Band gap and surface energy of 10 films that contain sulfur, from PBEsol calculations in VASP.

| crystal | crystal structure | film | band gap (eV) | surface energy (J/m²) |
|---|---|---|---|---|
| ZnHgSeS(11-20) | R3m | 4.0 Å | 1.820 | 0.18 |
| HgPbS2(11-20) | R3m | 8.2 Å | 1.391 | 0.23 |
| Ag2SO4(010) | Fddd | 11.3 Å | 1.218 | 0.24 |
| AlAgSeS(010) | Cc | 12.2 Å | 1.704 | 0.42 |
| ZrHfS4(010) | P2_1/m | 3.8 Å | 1.760 | 0.45 |
| Mn2ZnS3(001) | Immm | 16.0 Å | 0.000 | 0.76 |
| Bi2SO2(100) | I4/mmm | 5.7 Å | 0.000 | 0.90 |
| PtS(101) | P4_2/mmc | 18.1 Å | 0.439 | 0.92 |
| Ta2CS(11-20) | R-3m | 4.9 Å | 0.000 | 2.15 |
| Hf2S(10-10) | P6_3/mmc | 8.7 Å | 0.000 | 2.25 |

Crystals with a higher surface energy mostly have a smaller band gap. For ZrHfS4(010) the surface energy is higher than for HgPbS2(11-20) (0.45 J/m², 0.23 J/m²), but the band gap is larger (1.760 eV, 1.391 eV). A further exception: although the surface energy of PtS(101) (0.92 J/m²) is higher than that of Mn2ZnS3(001) (0.76 J/m²), the band gap of PtS(101) (0.439 eV) is larger than that of Mn2ZnS3(001) (0.000 eV). Surface energy is highest for Hf2S(10-10) (2.25 J/m²) and lowest for ZnHgSeS(11-20) (0.18 J/m²).